### Net spin moments per atom for crystals of space group R3 that contain oxygen

GPAW was used with RPBE to calculate the net spin moments per atom of the 12 crystals of space group R3 that contain oxygen tabulated below. All structures were relaxed with PBEsol in an earlier step, and were not relaxed again for these calculations. The mean atomic mass is not a calculated result. It follows directly from the chemical formula.

| crystal | mean atomic mass (u) | net moment per atom (μB) |
|---|---|---|
| TiAl3O6 | 22.5 | 0.100 |
| TiAl2GaO6 | 26.8 | 0.100 |
| Ti2MnFeO6 | 30.3 | 0.899 |
| Ti2MnCoO6 | 30.6 | 0.400 |
| TiAlGa2O6 | 31.0 | 0.099 |
| ZrTiMn2O6 | 34.5 | 1.000 |
| TiGa3O6 | 35.3 | 0.095 |
| TiAl2BiO6 | 40.7 | 0.100 |
| AlFe2BiO6 | 44.4 | 0.000 |
| ScMn2BiO6 | 46.0 | 0.800 |
| ScFe2BiO6 | 46.2 | 0.600 |
| ScFeBi2O6 | 61.5 | 0.500 |

No consistent link between mean atomic mass and net spin moment per atom is apparent in these data. Although their mean atomic mass is almost identical, 30.3 u for Ti2MnFeO6 and 30.6 u for Ti2MnCoO6, the two differ markedly in net spin moment per atom: 0.899 μB against 0.400 μB.